### Elemental crystals: calculated density, mean nearest-neighbour distance and degree of spin polarisation near the Fermi level

For each of 6 elemental crystals, the density, mean nearest-neighbour distance and degree of spin polarisation near the Fermi level were calculated using optB86b-vdW as implemented in VASP, and the results are collected in the following table.

| crystal | structure | density (g/cm³) | mean nearest-neighbour distance (Å) | degree of spin polarisation (%) |
|---|---|---|---|---|
| Ni | bcc | 9.110 | 2.404 | 62.0 |
| Co | bcc | 9.124 | 2.406 | 81.2 |
| Fe | bcc | 8.414 | 2.428 | 44.5 |
| Ni | fcc | 9.193 | 2.466 | 79.5 |
| Mn | bcc | 8.593 | 2.398 | 37.4 |
| Co | fcc | 9.242 | 2.465 | 74.5 |

The degree of spin polarisation near the Fermi level and the density are positively correlated in this set, in that a higher degree of spin polarisation near the Fermi level usually goes together with a higher density. A comparison of Co (bcc) and Co (fcc) runs against this tendency. Co (bcc) has the higher degree of spin polarisation near the Fermi level of the two (81.2 % against 74.5 %), while its density (9.124 g/cm³) is lower than that of Co (fcc) (9.242 g/cm³). The degree of spin polarisation near the Fermi level ranges from 37.4 % for Mn to 81.2 % for Co (bcc).